The table lists the density of states near the Fermi level and distance to the site's neighbours of 7 point defects in crystals that contain sulfur, all calculated with r2SCAN in the unnamed plane-wave code.

```
crystal  crystal structure                             defect  DOS within 0.4 eV of the Fermi level (states/eV per atom)  mean distance to neighbours (Å)
Ni3S4                Fd-3m         Cu-doped, cell of 28 atoms                                                      0.584                             2.24
V5S4                  I4/m         Ni-doped, cell of 27 atoms                                                      0.567                             2.47
NbS              NiAs type          W-doped, cell of 48 atoms                                                      0.605                             2.50
Zr2S             CdI2 type         Cl-doped, cell of 27 atoms                                                      0.447                             2.65
LuS              rock salt          Y-doped, cell of 32 atoms                                                      0.390                             2.73
ScS              rock salt                           12.5% Se                                                      0.487                             2.76
NbS2                     –  Te-doped, sheet, cell of 36 atoms                                                      0.271                             2.76
```

Crystals with a larger distance to the site's neighbours tend to have a lower density of states near the Fermi level. One exception involves ScS with 12.5% Se and Y-doped LuS. Although ScS with 12.5% Se has the larger distance to the site's neighbours, with 2.76 Å against 2.73 Å, its density of states near the Fermi level of 0.487 states/eV per atom is higher than that of Y-doped LuS, 0.390 states/eV per atom. Te-doped NbS2 has the lowest density of states near the Fermi level of the set and W-doped NbS the highest, with 0.271 states/eV per atom and 0.605 states/eV per atom.